Table of density, density of states near the Fermi level, formation energy and mean nearest-neighbour distance for crystals of space group P4/mmm

Using SIESTA with vdW-DF-cx, density, density of states near the Fermi level, formation energy and mean nearest-neighbour distance were calculated for 10 crystals of space group P4/mmm. The table gives the results.

```
crystal  density (g/cm³)  DOS within 0.2 eV of the Fermi level (states/eV per atom)  formation energy (eV/atom)  mean nearest-neighbour distance (Å)
Pt5SnPb            16.92                                                       0.29                       −0.11                                 2.82
TlPt5Pb            17.77                                                       0.43                        0.10                                 2.82
InPt5Pb            16.91                                                       0.44                       −0.11                                 2.81
Pt5PbSb            16.72                                                       0.66                        0.02                                 2.81
TaW2Mo             16.58                                                       0.38                       −0.09                                 2.76
Al3Ni2              5.09                                                       0.42                       −0.51                                 2.52
NiCu6Pt            11.18                                                       0.47                       −0.05                                 2.51
AlInO2              5.06                                                       0.22                       −1.59                                 2.08
CaCuO2              4.82                                                       0.18                       −2.08                                 2.07
MgCuO2              4.88                                                       0.18                       −1.56                                 2.01
```

In general, mean nearest-neighbour distance and density go up together here, with a few departures. Not every pair fits. Al3Ni2 has 2.52 Å for the mean nearest-neighbour distance and NiCu6Pt has 2.51 Å, but the density of Al3Ni2 (5.09 g/cm³) is lower than that of NiCu6Pt (11.18 g/cm³). Averaged over the 3 crystals that contain oxygen, the density is 4.92 g/cm³, against 14.45 g/cm³ for the rest.